# Crystals that contain aluminium, computed minimum direct gaps

This table holds calculated minimum direct gaps for 9 crystals that contain aluminium. The calculations used AM05 as implemented in Quantum ESPRESSO 7.5. The crystal structures were relaxed beforehand with PBEsol. The mean atomic mass is not a calculated result. It follows from the formula.

| crystal | structure | minimum direct gap (eV) | mean atomic mass (u) |
|---|---|---|---|
| BaTiAl2O6 | R32 | 1.705 | 33.5 |
| Al2Ga2InAs5 | R3m | 0.258 | 68.3 |
| AlGa5As6 | Cm | 0.572 | 68.8 |
| LaYAl2O6 | R32 | 4.552 | 37.8 |
| AlSb | wurtzite | 0.993 | 74.4 |
| Al4InSb5 | R3m | 0.859 | 83.2 |
| Y3AlO6 | R3 | 4.732 | 39.0 |
| AlInP2 | R3m | 1.592 | 50.9 |
| Sc3AlO6 | R3 | 4.503 | 25.8 |

Range of the minimum direct gap: from 0.258 eV for Al2Ga2InAs5 to 4.732 eV for Y3AlO6. In most cases, the minimum direct gap is smaller where the mean atomic mass is higher. Compare AlSb and Al2Ga2InAs5: mean atomic mass 74.4 u against 68.3 u, minimum direct gap 0.993 eV against 0.258 eV. Despite the higher mean atomic mass, AlSb has the larger minimum direct gap.